### Calculated density of states near the Fermi level and substitution energy of point defects in crystals that contain sulfur

For each of the 7 point defects in crystals that contain sulfur below, the density of states near the Fermi level and substitution energy were calculated with PBE, using Quantum ESPRESSO 7.5.

| crystal | crystal structure | defect | DOS within 0.4 eV of the Fermi level (states/eV per atom) | substitution energy (eV) |
|---|---|---|---|---|
| ZrHfGe2S2 | P4mm | Br-doped, cell of 24 atoms | 0.253 | 1.76 |
| AgOsS3 | R3c | Ir-doped, cell of 30 atoms | 0.682 | -0.40 |
| Hf2S | P6_3/mmc | Br-doped, cell of 24 atoms | 0.503 | 2.49 |
| ZnCu5Te2S4 | P3m1 | Bi-doped, cell of 36 atoms | 0.400 | 0.42 |
| Co9S8 | Fm-3m | I-doped, cell of 34 atoms | 0.497 | 2.49 |
| Ti2SeS | Imm2 | Pb-doped, cell of 32 atoms | 0.501 | 4.64 |
| Be3Cd2TeS4 | R3m | As-doped, cell of 30 atoms | 0.097 | 1.61 |

The substitution energy is highest for Pb-doped Ti2SeS, at 4.64 eV, and lowest for Ir-doped AgOsS3, at -0.40 eV. Within this set, the density of states near the Fermi level and the substitution energy vary largely independently of each other.

Only neutral defects are considered, and the pure elements serve as the source and sink of atoms for their energies.